The following values of density, volume per atom and formation energy were calculated for 9 crystals that contain rubidium with r2SCAN, using VASP 6.6.1. The mean atomic mass is not a calculated result but follows from the formula.

| crystal | structure | density (g/cm³) | mean atomic mass (u) | volume per atom (Å³) | formation energy (eV/atom) |
|---|---|---|---|---|---|
| CsRbCu2S4 | C2/m | 2.9 | 59.2 | 33.76 | −0.70 |
| RbBe2BO3F2 | R32 | 3.0 | 22.3 | 12.48 | −3.07 |
| Rb6Br4O | R-3c | 3.4 | 77.1 | 37.28 | −1.84 |
| Rb2LiLuCl6 | R-3m | 3.4 | 56.6 | 27.32 | −2.39 |
| Rb2PdC2 | P-3m1 | 3.8 | 60.3 | 26.51 | −0.10 |
| RbKSn8P6O24 | R3 | 3.9 | 41.1 | 17.39 | −2.13 |
| RbO | P6_3/mmc | 4.1 | 50.7 | 20.67 | −1.10 |
| Rb3Ag3Bi2 | P-6m2 | 5.8 | 124.7 | 35.91 | 0.06 |
| Rb3TaNb2O9 | Cm | 6.2 | 51.1 | 13.73 | −2.71 |

- The density varies without clear dependence on the volume per atom in this table.
- For the densities reported here, the mean atomic mass (in u) is divided by the volume per atom (in Å³), and the quotient is multiplied by 1.6605 to obtain g/cm³.
- At 6.2 g/cm³, the density of Rb3TaNb2O9 is the highest in the set. That of CsRbCu2S4, 2.9 g/cm³, is the lowest.